**Films that contain chromium: surface energy and mean nearest-neighbour distance**

The table below lists the surface energy and mean nearest-neighbour distance of 11 films that contain chromium, all calculated with PET-OMat-S in UPET.

| crystal | crystal structure | film | surface energy (J/m²) | mean nearest-neighbour distance (Å) |
|---|---|---|---|---|
| CrAgO2(10-10) | R-3m | 4.4 Å | 1.900 | 1.96 |
| ZrCrCN(11-20) | P3m1 | 9.1 Å | 0.990 | 1.96 |
| CrFeB2(010) | Pmc2_1 | 8.1 Å | 3.127 | 1.92 |
| CrSi(001) | P2_13 | 11.4 Å | 2.161 | 2.34 |
| YCrO3(001) | Pnma | 10.4 Å | 1.534 | 2.04 |
| CrFeNiCu(110) | P4mm | 5.2 Å | 2.148 | 2.45 |
| CrP(001) | Pnma | 8.8 Å | 2.066 | 2.30 |
| CrMoO4(100) | Cmmm | 9.7 Å | 1.848 | 1.93 |
| CrN(11-20) | WC type | 4.0 Å | 2.537 | 1.93 |
| CrO2(100) | P4_2/mnm | 8.8 Å | 1.207 | 1.87 |
| ZrCrRu2(110) | P4/mmm | 8.9 Å | 1.783 | 2.58 |

The mean nearest-neighbour distance does not follow the surface energy in any clear way in this set. The surface energy is highest for CrFeB2(010), at 3.127 J/m², and lowest for ZrCrCN(11-20), at 0.990 J/m².